### Crystals of space group R-3m that contain boron and their net spin moment per atom and volume per atom

Here we collect the net spin moment per atom and volume per atom of 18 crystals of space group R-3m that contain boron. The values come from calculations with PBE, run in VASP 6.6.1. The mean atomic mass is set by the formula of each crystal. The calculations do not affect it.

| crystal | net moment per atom (μB) | mean atomic mass (u) | volume per atom (Å³) |
|---|---|---|---|
| MnAl2B6 | 0.11 | 19.3 | 8.1 |
| Mn5Al2B2C | 0.88 | 36.2 | 10.8 |
| ScFe12B6 | 1.00 | 41.1 | 10.1 |
| Cr5Ga2B3 | 0.07 | 43.2 | 11.0 |
| Ca3Fe6NiB2 | 0.99 | 44.6 | 14.1 |
| Y4Fe3B6 | 0.16 | 45.2 | 13.8 |
| YCo6Ni6B6 | 0.05 | 45.2 | 9.9 |
| LaMn12B6 | 0.65 | 45.4 | 10.6 |
| BaFe12B6 | 1.08 | 45.9 | 10.8 |
| LaFe12B6 | 1.00 | 46.0 | 10.5 |
| Ca3Ni7B2 | 0.00 | 46.1 | 13.5 |
| Ca3Co6NiB2 | 0.39 | 46.2 | 13.4 |
| Y2V17B3 | 0.00 | 48.9 | 14.6 |
| Sc2Co17B3 | 0.96 | 51.1 | 11.5 |
| La2Fe17B3 | 1.58 | 57.3 | 12.9 |
| Ca3Ni6PtB2 | 0.00 | 57.4 | 13.8 |
| HfCo3B2 | 0.00 | 62.8 | 10.1 |
| Lu2Co17B3 | 0.96 | 62.9 | 11.7 |

Compare ScFe12B6 and Ca3Fe6NiB2. Their net spin moment per atom is almost equal, at 1.00 μB and 0.99 μB. Their volume per atom differs, at 10.1 Å³ and 14.1 Å³. The net spin moment per atom and the volume per atom show no clear relation in this table. We can split the table in two. The 3 crystals that contain lanthanum average 1.08 μB in net spin moment per atom. The others average 0.44 μB.